For 6 crystals of four elements we calculated the band gaps with LDA in CP2K 2026.2, and the table collects those values. Before these calculations, the crystal structures had already been relaxed with PBEsol. The mean atomic mass is set by the formula alone, and the calculations don't enter into it.

| crystal | structure | mean atomic mass (u) | band gap (eV) |
|---|---|---|---|
| Cr2Mo2CN3 | P-3m1 | 43.7 | 0.0 |
| Ti3Cd2Ni3Si | Amm2 | 63.6 | 0.0 |
| Cr4AlCuSe8 | F-43m | 66.4 | 0.0 |
| YSc3Al2N6 | C2/m | 30.1 | 0.3 |
| Al4InBN6 | P3m1 | 26.5 | 1.4 |
| ScAl2BN4 | P-42m | 20.7 | 2.3 |

Now compare mean atomic mass with band gap: crystals with a higher mean atomic mass mostly have a smaller band gap.